**Table of single layers with band gap and ionisation energy**

We calculate band gap and ionisation energy for 6 single layers with PBE+D3(BJ), running VASP, and list the results below. We take structures that were relaxed beforehand with PBE, not with the method of these calculations.

| crystal | band gap (eV) | ionisation energy (eV) |
|---|---|---|
| GeSn2Se6 | 0.40 | 5.87 |
| GaIn3Te2SeS | 1.26 | 5.66 |
| SiAs | 1.71 | 5.41 |
| CuAgI2 | 1.72 | 5.13 |
| Si3AsP2 | 1.73 | 5.66 |
| SiP | 1.90 | 5.83 |

We find no clear link between the band gap and the ionisation energy for these crystals. The ionisation energy spans from 5.13 eV for CuAgI2 to 5.87 eV for GeSn2Se6.